The table lists the volume per atom and formation energy of 13 crystals that contain hafnium, calculated with r2SCAN in VASP 6.6.1. No calculation is needed for the mean atomic mass: the formula gives it.

```
crystal	volume per atom (Å³)	formation energy (eV/atom)	mean atomic mass (u)
HfSi5N8 (R-3m)	9.148	-1.08	30.78
ZrHfH4 (R-3m)	8.901	-0.58	45.62
Zr2HfTi3N6 (C2/m)	10.850	-1.93	49.05
NaHf2FeO6 (Amm2)	13.498	-2.78	53.18
KScHf2O6 (P4/mmm)	13.123	-3.30	53.70
ZrHfO4 (Pmmn)	11.115	-3.83	55.62
Zr5HfC2N4 (Pm)	12.314	-1.74	59.55
HfTi2NbSi4 (Pmmm)	15.564	-0.45	59.93
HfSnS4 (P-42_1m)	22.882	-1.00	70.91
HfW2Si6 (C222)	14.152	-0.30	79.41
Hf5S2N5 (C2/m)	14.229	-1.87	85.55
Hf3Ti2Si3 (P6_3/mcm)	16.911	-0.87	89.43
HfPdGe2 (P4/mmm)	16.598	-0.43	107.54
```

Crystals with a higher mean atomic mass mostly have a larger volume per atom as well. ZrHfO4 goes against this: its mean atomic mass is higher than that of NaHf2FeO6 (55.62 u against 53.18 u), yet its volume per atom is smaller (11.115 Å³ against 13.498 Å³). HfW2Si6 is another exception: its mean atomic mass is higher than that of HfTi2NbSi4 (79.41 u against 59.93 u), yet its volume per atom of 14.152 Å³ is smaller than the 15.564 Å³ of HfTi2NbSi4. The 4 crystals that contain zirconium have a mean volume per atom of 10.795 Å³, the others one of 15.123 Å³.